**Computed density of states near the Fermi level and distance to the site's neighbours across point defects in crystals that contain arsenic**

Here are 7 point defects in crystals that contain arsenic, with their density of states near the Fermi level and distance to the site's neighbours as calculated with LDA using GPAW.

```
crystal    crystal structure                      defect  DOS within 0.4 eV of the Fermi level (states/eV per atom)  mean distance to neighbours (Å)
Al5InAs6               P-3m1                      20% Pb                                                       0.34                             3.09
Hf2Ru2AsP                P-6  Pb-doped, cell of 36 atoms                                                       0.49                             2.78
BeGeAs2                  R3m  Te-doped, cell of 28 atoms                                                       0.12                             2.61
Rh2As           antifluorite                      25% Sb                                                       0.40                             2.54
TaNbAsP                 Imm2                      20% Ti                                                       0.29                             2.52
Al3B5As8                  Cm                      20% Si                                                       0.15                             2.31
NiAs2                   Pnnm                      25% Mn                                                       0.35                             2.30
```

Al5InAs6 with 20% Pb tops the list for distance to the site's neighbours with 3.09 Å, while NiAs2 with 25% Mn comes last with 2.30 Å. As for density of states near the Fermi level and distance to the site's neighbours, the table gives no sign that one tracks the other.